Computed elastic constant C44 and elastic constant C11 for crystals of three elements

This table gives the elastic constant C44 and elastic constant C11 of 12 crystals of three elements. All values were calculated with PET-OMAD-S using UPET 0.3.1.

| crystal | C44 (GPa) | C11 (GPa) |
|---|---|---|
| ZrV3C4 (Pm-3m) | 146 | 555 |
| AlW4C3 (P6_3/mmc) | 121 | 356 |
| Ti2CuAu (P4mm) | 96 | 185 |
| LuRu2Sn (Heusler) | 72 | 275 |
| LiPd2Ge (Heusler) | 71 | 131 |
| Nb2Ge3C5 (R3m) | 52 | 309 |
| ZrZnAg2 (Heusler) | 44 | 125 |
| Ga3Sb2As (I-4m2) | 39 | 98 |
| Al2CuAg (P-6m2) | 30 | 145 |
| KBiS2 (R-3m) | 26 | 77 |
| Zn2CdSe3 (P3m1) | 19 | 90 |
| WPbSe4 (I4_1/a) | 9 | 57 |

I obtain the highest elastic constant C44 for ZrV3C4, with 146 GPa, and the lowest for WPbSe4, with 9 GPa. The elastic constant C11 and the elastic constant C44 mostly rise together in this table: a higher elastic constant C11 usually goes with a higher elastic constant C44.

This does not hold for Nb2Ge3C5 and Ti2CuAu. Although the elastic constant C11 of Nb2Ge3C5 is higher (309 GPa compared with 185 GPa), its elastic constant C44 of 52 GPa is lower than the 96 GPa of Ti2CuAu. A similar departure occurs for Al2CuAg relative to ZrZnAg2: the elastic constant C11 is higher for Al2CuAg (145 GPa versus 125 GPa), but the elastic constant C44 is lower for Al2CuAg (30 GPa versus 44 GPa). The mean elastic constant C44 is 106 GPa among the 3 crystals that contain carbon and 45 GPa among the others.